**Distance to the site's neighbours and maximum gap near the Fermi level of tin-doped crystals**

Using r2SCAN in VASP 6.6.1, we computed the distance to the site's neighbours and maximum gap near the Fermi level of 14 tin-doped crystals. The table summarizes what came out.

| crystal | crystal structure | defect | mean distance to neighbours (Å) | max. gap near the Fermi level (eV) |
|---|---|---|---|---|
| CaAs2O6 | P-31m | Sn-doped, cell of 27 atoms | 2.0497 | 4.06 |
| Al2Ga4As3P3 | Pm | Sn-doped, cell of 24 atoms | 2.5754 | 0.45 |
| SiTe2 | – | Sn-doped, sheet, cell of 24 atoms | 2.7671 | 1.53 |
| ZnS | P6_3mc | Sn-doped, cell of 32 atoms | 2.6885 | 1.15 |
| Al5Ga3N8 | Pm | Sn-doped, cell of 32 atoms | 2.1396 | 3.01 |
| P | – | Sn-doped, sheet, cell of 32 atoms | 2.6949 | 1.64 |
| YSc2InN4 | I-4m2 | Sn-doped, cell of 32 atoms | 2.3341 | 0.86 |
| In4AsP3 | P-43m | Sn-doped, cell of 32 atoms | 2.7266 | 0.48 |
| Mg3Sb2 | P-3m1 | Sn-doped, cell of 30 atoms | 2.9132 | 0.36 |
| HfTi3O8 | P2 | Sn-doped, cell of 24 atoms | 2.0695 | 3.21 |
| K2BaMgP2O8 | P-3m1 | Sn-doped, cell of 42 atoms | 1.9366 | 3.57 |
| AlInS3 | R3c | Sn-doped, cell of 30 atoms | 2.6787 | 1.33 |
| Mg2Ge | antifluorite | Sn-doped, cell of 24 atoms | 2.8357 | 0.27 |
| AlS | – | Sn-doped, sheet, cell of 36 atoms | 2.5575 | 2.22 |

Of the crystals listed, Sn-doped Mg3Sb2 has the largest distance to the site's neighbours (2.9132 Å) and Sn-doped K2BaMgP2O8 has the smallest distance to the site's neighbours (1.9366 Å). In most rows, a larger distance to the site's neighbours is paired with a smaller maximum gap near the Fermi level. Treat this as a tendency, not a rule. Sn-doped SiTe2 and Sn-doped Al2Ga4As3P3 go against this tendency. The distance to the site's neighbours of Sn-doped SiTe2 (2.7671 Å) is larger than that of Sn-doped Al2Ga4As3P3 (2.5754 Å), yet its maximum gap near the Fermi level (1.53 eV) is larger than the maximum gap near the Fermi level of Sn-doped Al2Ga4As3P3 (0.45 eV). With almost equal distance to the site's neighbours, 2.5754 Å for Sn-doped Al2Ga4As3P3 and 2.5575 Å for Sn-doped AlS, the two crystals still differ clearly in maximum gap near the Fermi level, at 0.45 eV and 2.22 eV.